Calculated Fermi velocities of crystals of space group P3m1

The table lists the Fermi velocities of 12 crystals of space group P3m1, calculated with PW91 in FLEUR. All structures had been relaxed with PBEsol prior to these calculations. The mean atomic mass is not a calculated result but follows from the chemical formula.

```
crystal	mean Fermi velocity (×10⁵ m/s)	mean atomic mass (u)
Si2GeC	5.319	35.20
AlCu	7.964	45.26
TiAl2Ag	2.374	52.43
ZrNbCN	4.790	52.54
FeCoNi	2.449	57.82
TiWN2	2.530	64.93
AlRh	4.763	64.95
Mn2TeS	1.595	67.38
NbMoN	5.433	67.62
WMoB	5.744	96.87
HfWN2	2.297	97.59
CoNiPt	3.348	104.24
```

At the extremes of Fermi velocity lie AlCu, with 7.964 ×10⁵ m/s, and Mn2TeS, with 1.595 ×10⁵ m/s. The data give no clear link between the Fermi velocity and the mean atomic mass.